The following table holds calculated minimum optical phonon frequency and lattice parameter a for 14 crystals with the Heusler structure that contain tin. VASP 6.6.1 was used with PBEsol for all of them.

<table>
<tr><th>crystal</th><th>min. optical phonon at Γ (cm⁻¹)</th><th>a (Å)</th></tr>
<tr><td>LiSnPb2</td><td>54.9</td><td>7.48</td></tr>
<tr><td>MnAg2Sn</td><td>103.1</td><td>6.56</td></tr>
<tr><td>ScPt2Sn</td><td>39.5</td><td>6.53</td></tr>
<tr><td>LiCo2Sn</td><td>200.0</td><td>5.85</td></tr>
<tr><td>Ni2AgSn</td><td>150.6</td><td>6.09</td></tr>
<tr><td>LiIn2Sn</td><td>78.1</td><td>7.28</td></tr>
<tr><td>Cu2PdSn</td><td>123.8</td><td>6.14</td></tr>
<tr><td>MnAu2Sn</td><td>79.9</td><td>6.60</td></tr>
<tr><td>Ni2PdSn</td><td>157.6</td><td>6.01</td></tr>
<tr><td>Ni2ReSn</td><td>127.7</td><td>6.02</td></tr>
<tr><td>YPd2Sn</td><td>67.0</td><td>6.69</td></tr>
<tr><td>Ag2AuSn</td><td>83.2</td><td>6.66</td></tr>
<tr><td>HfAu2Sn</td><td>83.4</td><td>6.76</td></tr>
<tr><td>CdAg2Sn</td><td>73.2</td><td>6.81</td></tr>
</table>

Crystals with a larger lattice parameter a mostly have a lower minimum optical phonon frequency. An exception is HfAu2Sn. Its lattice parameter a of 6.76 Å is larger than the 6.53 Å of ScPt2Sn. Its minimum optical phonon frequency of 83.4 cm⁻¹ is higher than the 39.5 cm⁻¹ of ScPt2Sn.